## Electron affinity, ionisation energy and minimum direct gap across films that contain lead

Each row is one of 6 films that contain lead, with its calculated electron affinity, ionisation energy and minimum direct gap. The method was r2SCAN, and the program was the unnamed code. Before these calculations, each structure was relaxed with PBEsol.

```
crystal          crystal structure    film  electron affinity (eV)  ionisation energy (eV)  minimum direct gap (eV)
WPbS4(001)                  I4_1/a  11.6 Å                     5.2                   6.306                    1.111
ZrTiPb2O6(010)                Amm2   4.0 Å                     3.4                   5.188                    1.768
SiGe2Pb(11-20)                P3m1   4.2 Å                     4.5                   5.009                    0.555
PbSe(110)                rock salt   4.4 Å                     3.1                   4.990                    2.078
SnPb4Se5(11-20)               R-3m   8.6 Å                     3.6                   4.627                    1.099
Na2PbO2(010)            P2_12_12_1  10.1 Å                     1.6                   4.125                    2.591
```

- The minimum direct gap of Na2PbO2(010) is the largest here, at 2.591 eV. That of SiGe2Pb(11-20) is the smallest, at 0.555 eV.
- Electron affinity and minimum direct gap run in opposite directions, as a rule. A larger electron affinity mostly comes with a smaller minimum direct gap.
- WPbS4(001) and SiGe2Pb(11-20) go against this. WPbS4(001) has the larger electron affinity (5.2 eV against 4.5 eV) but the larger minimum direct gap (1.111 eV against 0.555 eV).